**Table of bulk modulus, density and transverse speed of sound for crystals of space group P4/mmm**

Values of bulk modulus, density and transverse speed of sound for 14 crystals of space group P4/mmm. They were calculated in UPET 0.3.1 with PET-MAD-S 1.6. The column for mean atomic mass is not computed. It is taken from the chemical formula.

| crystal | bulk modulus (GPa) | density (g/cm³) | transverse speed of sound (km/s) | mean atomic mass (u) |
|---|---|---|---|---|
| AgPd | 123.0 | 11.1 | 1.918 | 107.15 |
| TaNbRu2 | 194.4 | 12.4 | 1.998 | 119.00 |
| Sn3PbSeS3 | 53.6 | 5.9 | 2.167 | 92.31 |
| Zr2TiIn | 86.9 | 6.7 | 2.227 | 86.28 |
| Na2BrF | 28.8 | 2.9 | 2.357 | 36.22 |
| TiRu2Mo | 193.2 | 9.8 | 2.711 | 86.49 |
| HfNbN2 | 241.1 | 11.1 | 2.785 | 74.85 |
| TiMo3 | 160.0 | 8.8 | 2.948 | 83.93 |
| TiAl2W | 147.1 | 7.6 | 3.001 | 71.42 |
| CaLiMg2 | 24.0 | 1.5 | 3.178 | 23.91 |
| YSc2As3 | 84.7 | 5.1 | 3.442 | 67.26 |
| TaAl6W | 137.0 | 7.2 | 3.534 | 65.84 |
| YSc2P3 | 91.2 | 3.7 | 4.309 | 45.29 |
| YSc2N3 | 168.1 | 4.9 | 5.411 | 36.81 |

A higher mean atomic mass mostly goes with a lower transverse speed of sound in this table. TiAl2W goes against this: its mean atomic mass is higher than that of Na2BrF (71.42 u against 36.22 u), yet its transverse speed of sound is higher (3.001 km/s against 2.357 km/s).